Using PET-MAD-S 1.6 in UPET, we computed the surface energy and mean nearest-neighbour distance of 7 films that contain aluminium. The table summarizes what came out.

| crystal | crystal structure | film | surface energy (J/m²) | mean nearest-neighbour distance (Å) |
|---|---|---|---|---|
| YAlPd(10-10) | P-62m | 18.6 Å | 1.5 | 2.747 |
| Al2Ru(110) | I4/mmm | 17.7 Å | 1.9 | 2.543 |
| Al4SbAs2P(11-20) | P3m1 | 8.2 Å | 0.7 | 2.420 |
| GaAlAs2(110) | Pmn2_1 | 3.6 Å | 1.0 | 2.420 |
| Sc3AlIn2N6(100) | C2/m | 4.8 Å | 2.4 | 2.112 |
| AlInSbN(11-20) | R3m | 3.9 Å | 0.3 | 2.066 |
| GaAlN2(11-20) | P3m1 | 6.2 Å | 2.2 | 1.836 |

The mean nearest-neighbour distance spans a range from 1.836 Å for GaAlN2(11-20) up to 2.747 Å for YAlPd(10-10). Knowing the surface energy of a crystal in this set does not tell you much about its mean nearest-neighbour distance.